Density of states near the Fermi level, outward shift of the neighbours and defect formation energy for nitrogen vacancies in crystals that contain nitrogen

Here we look at 11 nitrogen vacancies in crystals that contain nitrogen. For each one, the table gives the density of states near the Fermi level, outward shift of the neighbours and defect formation energy, calculated with PBEsol using the unnamed code.

```
crystal,crystal structure,defect,DOS within 0.4 eV of the Fermi level (states/eV per atom),mean outward shift of neighbours (Å),defect formation energy (eV)
Ti3AlN4,P3m1,"N vacancy (site 3 of 4), cell of 31 atoms",0.5,-0.022,4.227
Ta3CN2,R32,"N vacancy, cell of 23 atoms",0.4,0.020,4.070
MgHf3N4,Pm-3m,"N vacancy (next to 4 Hf and 2 Mg), cell of 31 atoms",0.2,0.060,4.031
Ta5NbN6,Pm,"N vacancy (site 6 of 6), cell of 23 atoms",0.2,-0.007,3.508
Ta4Nb4CN3,P3m1,"N vacancy (site 2 of 3), cell of 47 atoms",0.5,0.012,3.488
ZrHfN2,Pm,"N vacancy (site 1 of 6), cell of 23 atoms",0.3,0.036,3.384
TiNbCN,P-6m2,"N vacancy (next to 1 Nb and 4 Ti), cell of 35 atoms",0.5,0.088,3.359
ZrHf2NbN4,Cmmm,"N vacancy (next to 4 Hf, 1 Nb and 1 Zr), cell of 31 atoms",0.3,0.011,3.105
ZrTi5N6,C2/m,"N vacancy (next to 5 Ti and 1 Zr), cell of 35 atoms",0.4,0.089,2.804
RuMo2N3,Cmc2_1,"N vacancy (next to 5 Mo and 1 Ru), cell of 35 atoms",0.5,-0.011,1.496
Ta4N5,I4/m,"N vacancy (5-fold site), cell of 35 atoms",0.2,-0.006,0.589
```

In this table, the outward shift of the neighbours and the defect formation energy are not related in any clear way. The highest defect formation energy belongs to the N vacancy in Ti3AlN4 (4.227 eV), and the lowest to the N vacancy in Ta4N5 (0.589 eV).